In VASP 6.6.1, with PBE, the shear modulus and transverse speed of sound were calculated for 10 crystals that contain cadmium, and the table reports the results. Unlike the other columns, the mean atomic mass comes from the formula rather than from the calculations.

| crystal | structure | shear modulus (GPa) | transverse speed of sound (km/s) | mean atomic mass (u) |
|---|---|---|---|---|
| ZnCdSn2O6 | Cm | 53.0 | 2.922 | 51.12 |
| ZnCd3O4 | Pm-3m | 47.1 | 2.510 | 58.33 |
| MgZn2CdO4 | Amm2 | 29.2 | 2.438 | 41.43 |
| ZnCd3S4 | P-43m | 20.2 | 2.119 | 66.36 |
| ZnCdSeS | P3m1 | 20.0 | 2.035 | 72.21 |
| ZnCdHgSe3 | P3m1 | 16.6 | 1.650 | 102.55 |
| ZnCd3Te2SeS | Pmm2 | 16.3 | 1.758 | 96.11 |
| ZnCdHg2Te4 | Pmm2 | 14.5 | 1.492 | 136.17 |
| Cd4TeSe2S | Cm | 14.5 | 1.661 | 95.91 |
| SrCd | CsCl type | 14.4 | 1.711 | 100.02 |

Taken over the whole table, a lower transverse speed of sound is mostly found together with a higher mean atomic mass. The tendency does not hold for ZnCdSn2O6 and MgZn2CdO4. Of the two, ZnCdSn2O6 has the higher mean atomic mass (51.12 u against 41.43 u), while its transverse speed of sound is higher: 2.922 km/s against 2.438 km/s.

The 3 crystals that contain oxygen have a mean transverse speed of sound of 2.623 km/s, the others one of 1.775 km/s. At 2.922 km/s, the transverse speed of sound of ZnCdSn2O6 is the highest in the set. That of ZnCdHg2Te4, 1.492 km/s, is the lowest.